This table gives surface energy, mean nearest-neighbour distance and work function for 10 films that contain silicon. The values are not measured. They were calculated with PBEsol, using the unnamed code.

| crystal | crystal structure | film | surface energy (J/m²) | mean nearest-neighbour distance (Å) | work function (eV) |
|---|---|---|---|---|---|
| SiC(11-20) | R3m | 4.6 Å | 2.79 | 1.71 | 5.079 |
| NbSiC2(11-20) | R3m | 8.0 Å | 1.94 | 1.90 | 4.039 |
| Si2C(001) | Fd-3m | 4.0 Å | 0.90 | 1.98 | 4.226 |
| TaSi3Ge2C2(11-20) | P3m1 | 5.1 Å | 0.99 | 2.00 | 4.587 |
| NiRuSi2(100) | Pmn2_1 | 7.5 Å | 2.28 | 2.30 | 4.710 |
| Pd5PtSi3(010) | Amm2 | 11.1 Å | 1.73 | 2.40 | 4.780 |
| Pt2SiGe(100) | Pmn2_1 | 5.5 Å | 1.53 | 2.40 | 4.851 |
| MoSi2(110) | I4/mmm | 9.0 Å | 2.43 | 2.54 | 4.259 |
| TiSiGe(001) | C2/c | 10.8 Å | 1.91 | 2.55 | 3.962 |
| WMoSi4(100) | C2/m | 15.6 Å | 2.73 | 2.56 | 4.501 |

Of all crystals in the table, SiC(11-20) has the highest surface energy and Si2C(001) the lowest. The work function does not follow the surface energy in any clear way for these crystals. If we take the 3 crystals that contain germanium, their average surface energy is 1.48 J/m². The remaining crystals average 2.11 J/m².